Table: ionisation energy, band gap and electron affinity for films that contain aluminium

The table below lists the ionisation energy, band gap and electron affinity of 6 films that contain aluminium, all calculated with PBE in Quantum ESPRESSO 7.5.

| crystal | crystal structure | film | ionisation energy (eV) | band gap (eV) | electron affinity (eV) |
|---|---|---|---|---|---|
| AlBN2(010) | Cm | 5.3 Å | 5.03 | 1.91 | 3.1 |
| AlGa2AsP2(11-20) | P3m1 | 4.0 Å | 5.60 | 1.93 | 3.7 |
| Al2TeC(11-20) | – | 7 Å, Te at the surface | 4.68 | 0.82 | 3.9 |
| Sc2AlN3(001) | – | 14 Å, Al at the surface | 5.30 | 0.24 | 5.1 |
| Al2AsP(100) | P-4m2 | 6.0 Å | 5.46 | 0.36 | 5.1 |
| Al4AsP3(11-20) | R3m | 5.9 Å | 5.49 | 0.38 | 5.1 |

On the whole, the electron affinity and the band gap move in opposite directions: a larger electron affinity tends to come with a smaller band gap. The trend breaks for AlGa2AsP2(11-20) and AlBN2(010). AlGa2AsP2(11-20) has an electron affinity of 3.7 eV and AlBN2(010) one of 3.1 eV, yet the band gap is 1.93 eV for AlGa2AsP2(11-20) and 1.91 eV for AlBN2(010), so larger for AlGa2AsP2(11-20). AlGa2AsP2(11-20) comes out with the largest band gap, at 1.93 eV, while Sc2AlN3(001) has the smallest band gap, at 0.24 eV.